Below are the volume per atom and lattice parameter c for 7 crystals of space group I-42d that contain antimony. I computed every value with PBEsol in GPAW.

| crystal | volume per atom (Å³) | c (Å) |
|---|---|---|
| MgGeSb2 | 30.95 | 12.0515 |
| ZnGeSb2 | 27.94 | 12.0921 |
| In2SbAs | 31.12 | 12.5464 |
| GaInSb2 | 31.28 | 12.5575 |
| ZnSnSb2 | 30.82 | 12.5863 |
| InAlSb2 | 31.49 | 12.6181 |
| CdSnSb2 | 33.93 | 12.8659 |

I get the smallest volume per atom for ZnGeSb2 (27.94 Å³) and the largest volume per atom for CdSnSb2 (33.93 Å³). Where the volume per atom is larger, the lattice parameter c is usually larger too. The rule is not strict. Compare In2SbAs and ZnSnSb2. The volume per atom of In2SbAs is larger (31.12 Å³ against 30.82 Å³), and still its lattice parameter c is smaller (12.5464 Å against 12.5863 Å).